## Crystals that contain gallium, density and mean nearest-neighbour distance

Here are 14 crystals that contain gallium. Their density and mean nearest-neighbour distance were calculated with SevenNet-l3i5 in SevenNet. The mean atomic mass needs no calculation, just the formula.

```
crystal           density (g/cm³)  mean atomic mass (u)  mean nearest-neighbour distance (Å)
AlGaO3 (R3)                   4.9                 28.94                               1.8933
Sc6GaN7 (Immm)                4.6                 31.25                               2.2235
TiGa3N4 (Pm-3m)               6.6                 39.13                               2.1438
GaAlP2 (Cm)                   3.2                 39.66                               2.3750
GaN (P6_3/mmc)                6.1                 41.87                               1.9248
GaI3O9 (P6_3)                 4.9                 45.72                               1.8501
AlGa5P6 (P3m1)                3.7                 46.79                               2.3815
AlGaAg2O4 (P2/m)              6.5                 47.06                               1.9985
GaAl3As4 (P2/m)               4.9                 56.29                               2.6340
GaIn3P4 (P-43m)               4.5                 67.26                               2.4781
Ga4Sb3As (P-43m)              5.3                 89.89                               2.5858
AlGa3Sb4 (R3m)                5.1                 90.40                               2.6777
GaInSbAs (P2)                 5.3                 95.31                               2.6207
Hf2Ga (I4/mcm)               11.9                142.23                               2.7945
```

Hf2Ga tops the table in mean nearest-neighbour distance with 2.7945 Å, while GaI3O9 sits at the bottom with 1.8501 Å. Where the mean atomic mass is higher, the mean nearest-neighbour distance is mostly larger as well. Compare GaI3O9 and Sc6GaN7: the mean atomic mass of GaI3O9 is higher (45.72 u against 31.25 u), while its mean nearest-neighbour distance is smaller (1.8501 Å against 2.2235 Å).